The table lists the change in volume per atom, substitution energy and distance to the site's neighbours of 10 chlorine-doped crystals, calculated with PBE+D3(BJ) in VASP 6.6.1.

```
crystal,crystal structure,defect,change in volume (%),substitution energy (eV),mean distance to neighbours (Å)
Ga4Te2SeS,P3m1,"Cl-doped, cell of 32 atoms",1.327,0.6,2.6874
ReSnS4,P-6m2,"Cl-doped, cell of 24 atoms",1.145,1.2,2.6830
TiMoSeS3,P3m1,"Cl-doped, cell of 24 atoms",0.902,-0.7,2.5116
Ga3InS4,P3m1,"Cl-doped, cell of 32 atoms",0.804,0.5,2.7410
HfS2,CdI2 type,"Cl-doped, −3% biaxial strain in the (0001) plane, cell of 27 atoms",0.470,-0.3,2.6291
TaNbSe3S,P3m1,"Cl-doped, cell of 36 atoms",-0.044,-0.8,2.5404
HfSeS,P2_1/m,"Cl-doped, cell of 24 atoms",-0.069,0.0,2.6732
W2SeS3,P-6m2,"Cl-doped, cell of 36 atoms",-0.115,1.6,2.5101
Ta2W2TeSe7,Cm,"Cl-doped, cell of 24 atoms",-0.333,-0.5,2.5240
Al4SeS3,P3m1,"Cl-doped, cell of 32 atoms",-1.164,0.2,2.4947
```

Where the distance to the site's neighbours is larger, the change in volume per atom is mostly larger too. For Cl-doped HfSeS and Cl-doped TiMoSeS3 the order is different: Cl-doped HfSeS has the larger distance to the site's neighbours (2.6732 Å versus 2.5116 Å), while its change in volume per atom (-0.069 %) is smaller than that of Cl-doped TiMoSeS3 (0.902 %).

Of all the entries, Cl-doped Ga3InS4 has the largest distance to the site's neighbours, at 2.7410 Å. The smallest distance to the site's neighbours, 2.4947 Å, is found for Cl-doped Al4SeS3. A similar distance to the site's neighbours does not mean a similar change in volume per atom. For Cl-doped TiMoSeS3 and Cl-doped W2SeS3 the distance to the site's neighbours is 2.5116 Å and 2.5101 Å, but the change in volume per atom is 0.902 % and -0.115 %. Of the entries, 7 contain selenium. Their mean distance to the site's neighbours is 2.5631 Å, compared with 2.6844 Å for the others. Defect energies are for neutral defects, with atoms exchanged with the pure elements.